Band gap and density computed for crystals of space group Imm2

The table lists band gap and density for 8 crystals of space group Imm2, calculated with PBEsol in SIESTA 5.4.2.

| crystal | band gap (eV) | density (g/cm³) |
|---|---|---|
| Co3PdRuSi10 | 0.0 | 5.4 |
| Ta3WN2 | 0.0 | 16.4 |
| Si8GeC | 0.0 | 2.8 |
| Ga2BAs2P | 0.3 | 4.9 |
| AlGa2Sb3 | 0.5 | 5.0 |
| B3SbP2 | 0.5 | 4.4 |
| Si3Ge3N8 | 2.0 | 5.3 |
| BaSrZr2O6 | 3.4 | 5.9 |

The density does not follow the band gap in any clear way here.